Calculated minimum direct gaps for crystals that contain magnesium

Calculated values only: minimum direct gaps of 15 crystals that contain magnesium, obtained with VASP at the G0W0@PBEsol level. The crystal structures were relaxed beforehand with r2SCAN. The mean atomic mass is not a calculated result. It follows directly from the formula.

```
crystal         structure  mean atomic mass (u)  minimum direct gap (eV)
MgHgTe2               R3m                   120                      0.8
MgHgS2                R3m                    72                      1.5
Mg3Sb2              P-3m1                    63                      1.6
MgPbS2               P3m1                    74                      2.4
Mg2Si        antifluorite                    26                      2.4
Mg3P2               P-3m1                    27                      2.5
Mg3CdO4             P-4m2                    31                      3.2
MgSe            NiAs type                    52                      3.6
MgSe            rock salt                    52                      3.8
MgSe          zinc blende                    52                      4.1
MgS             rock salt                    28                      5.2
MgO             rock salt                    20                      7.4
MgSiO3                R-3                    20                      9.1
RbMgF3   cubic perovskite                    33                     11.4
MgF2               rutile                    21                     11.5
```

A higher mean atomic mass tends to come with a smaller minimum direct gap in this set. Not every pair fits. MgSe (zinc blende) has 52 u for the mean atomic mass and Mg2Si has 26 u, but the minimum direct gap of MgSe (zinc blende) (4.1 eV) is larger than that of Mg2Si (2.4 eV). Between MgHgTe2 (0.8 eV) and MgF2 (11.5 eV) lies the whole spread of minimum direct gap in this table.